**Results for maximum gap near the Fermi level and maximum atomic spin moment of point defects in crystals that contain magnesium**

In the table that follows, 11 point defects in crystals that contain magnesium are listed together with their maximum gap near the Fermi level and maximum atomic spin moment, as calculated with PBEsol in VASP 6.6.1. All calculations were performed on structures that had been relaxed with PBE beforehand.

| crystal | crystal structure | defect | max. gap near the Fermi level (eV) | max. spin moment of an atom (μB) |
|---|---|---|---|---|
| KMgF3 | cubic perovskite | Bi-doped, cell of 35 atoms | 4.71 | 0.5 |
| Li2MgMn3O8 | R-3m | H interstitial, cell of 29 atoms | 0.72 | 2.7 |
| LiMgH3 | R3c | Li-on-Mg antisite, cell of 70 atoms | 3.68 | 0.0 |
| MgSiO3 | R32 | Mg vacancy, cell of 39 atoms | 4.42 | 0.3 |
| MgGeP2 | I-42d | P vacancy, cell of 31 atoms | 0.72 | 0.1 |
| CaMgC4 | Cm | C vacancy (site 4 of 4), cell of 23 atoms | 0.38 | 0.7 |
| MgCdO2 | P3m1 | Cd vacancy, cell of 35 atoms | 0.90 | 0.3 |
| MgTiO3 | R-3 | Sb-doped, cell of 40 atoms | 1.87 | 0.2 |
| Mg2C2S3O3 | C2 | N-doped, cell of 30 atoms | 2.15 | 0.4 |
| Mg2GeSnO6 | R3 | Sn vacancy, cell of 39 atoms | 2.05 | 0.5 |
| Y2MgTe4 | P-6m2 | Y-on-Mg antisite, cell of 28 atoms | 1.05 | 0.1 |

The values of the maximum atomic spin moment are scattered without apparent order when they are set against the maximum gap near the Fermi level. The largest maximum gap near the Fermi level in the table is found for Bi-doped KMgF3 (4.71 eV), and the smallest maximum gap near the Fermi level for the C vacancy in CaMgC4 (0.38 eV).